Outward shift of the neighbours and defect formation energy across carbon vacancies in crystals that contain carbon, as calculated

The table below lists the outward shift of the neighbours and defect formation energy of 12 carbon vacancies in crystals that contain carbon, all calculated with PET-OMAD-S in UPET.

```
crystal	crystal structure	defect	mean outward shift of neighbours (Å)	defect formation energy (eV)
TiNbAlC	P-3m1	C vacancy (next to 6 Ti), cell of 31 atoms	0.06	3.1
SiC	zinc blende	C vacancy, cell of 53 atoms	0.08	2.8
Ti2CO	R-3m	C vacancy, cell of 27 atoms	0.06	2.3
Zr2TaC	P6_3/mmc	C vacancy, cell of 31 atoms	0.04	2.0
HfTi3C2N2	Pmm2	C vacancy (next to 6 Ti), cell of 31 atoms	0.11	1.6
NbMoC2	Pmm2	C vacancy (next to 4 Mo and 2 Nb), cell of 31 atoms	0.04	1.4
TiTaNbC3	Imm2	C vacancy (site 2 of 3), cell of 29 atoms	0.09	0.6
MoSi3C4	P3m1	C vacancy (site 1 of 4), cell of 31 atoms	-0.14	0.6
TaNbC2	Pmma	C vacancy (next to 4 Nb and 2 Ta), cell of 31 atoms	0.05	0.5
Si6Ge5C	Pmm2	C vacancy, cell of 47 atoms	-0.04	0.4
TaNb2C3	I4/mmm	C vacancy (next to 2 Nb and 4 Ta), cell of 29 atoms	0.08	0.3
Ta3NbC4	R-3m	C vacancy (next to 3 Nb and 3 Ta), cell of 31 atoms	0.07	0.2
```

There is no obvious trend linking defect formation energy to outward shift of the neighbours among these crystals. Of all the crystals listed, the C vacancy in HfTi3C2N2 has the largest outward shift of the neighbours (0.11 Å) and the C vacancy in MoSi3C4 the smallest outward shift of the neighbours (-0.14 Å).